Films with (010) faces: density of states near the Fermi level and net spin moment per atom

Below you find the density of states near the Fermi level and net spin moment per atom of 8 films with (010) faces. None of these values were measured. They were calculated with optB86b-vdW in VASP. Keep in mind how the structures were prepared. They were relaxed earlier with PBEsol.

```
crystal       crystal structure                    film  DOS within 0.2 eV of the Fermi level (states/eV per atom)  net moment per atom (μB)
Ti2CrN3(010)               Immm                   8.3 Å                                                      0.393                      0.37
MnFeCo2(010)                  –  8 Å, Mn at the surface                                                      1.044                      2.26
FeCo2Ru(010)                  –  8 Å, Ru at the surface                                                      1.361                      1.72
AlFeCo2(010)                  –  8 Å, Al at the surface                                                      0.960                      1.18
NiCuRu(010)                Imm2                   9.0 Å                                                      1.425                      0.29
FeCo(010)                     –  8 Å, Fe at the surface                                                      1.018                      2.19
CrMo(010)                  Cmmm                   6.4 Å                                                      1.164                      0.21
Fe3Ni(010)                 Cmmm                   7.8 Å                                                      1.006                      2.10
```

The net spin moment per atom is largest for MnFeCo2(010). Its value is 2.26 μB. The net spin moment per atom is smallest for CrMo(010). Its value is 0.21 μB. We looked for a connection between the net spin moment per atom and the density of states near the Fermi level. In this table, none is clearly visible. Some crystals contain iron. There are 5 of them. On average, their net spin moment per atom is 1.89 μB. For the others, the average is 0.29 μB.